Crystals of space group P-3m1 and their Poisson's ratio and elastic constant C11

This table covers 14 crystals of space group P-3m1. It gives their Poisson's ratio and elastic constant C11, calculated with MACE-MPA-0. The program was MACE 0.3.16.

| crystal | Poisson's ratio | C11 (GPa) |
|---|---|---|
| In2Au2Sn | 0.43 | 60.4 |
| AlInCu2S4 | 0.39 | 77.0 |
| CdPb2S3 | 0.34 | 76.7 |
| CoNiSn2 | 0.34 | 156.3 |
| Nb3CS2 | 0.32 | 276.2 |
| Cd3Se2S | 0.31 | 96.0 |
| Zr2VN3 | 0.29 | 393.4 |
| BaSrCd4As4 | 0.28 | 91.9 |
| Ge3Se2S | 0.28 | 106.0 |
| YIn2N3 | 0.27 | 273.4 |
| NiRu2 | 0.27 | 508.0 |
| ScIn2N3 | 0.26 | 311.1 |
| GdY2N3 | 0.21 | 316.0 |
| Sc5AlN6 | 0.20 | 422.9 |

In most cases a higher elastic constant C11 goes with a lower Poisson's ratio. This is a tendency, not a law. Compare Nb3CS2 and BaSrCd4As4. The elastic constant C11 of Nb3CS2 is higher: 276.2 GPa against 91.9 GPa. But its Poisson's ratio is higher: 0.32 against 0.28. Of all entries, In2Au2Sn has the highest Poisson's ratio: 0.43. At the other end is Sc5AlN6, with 0.20.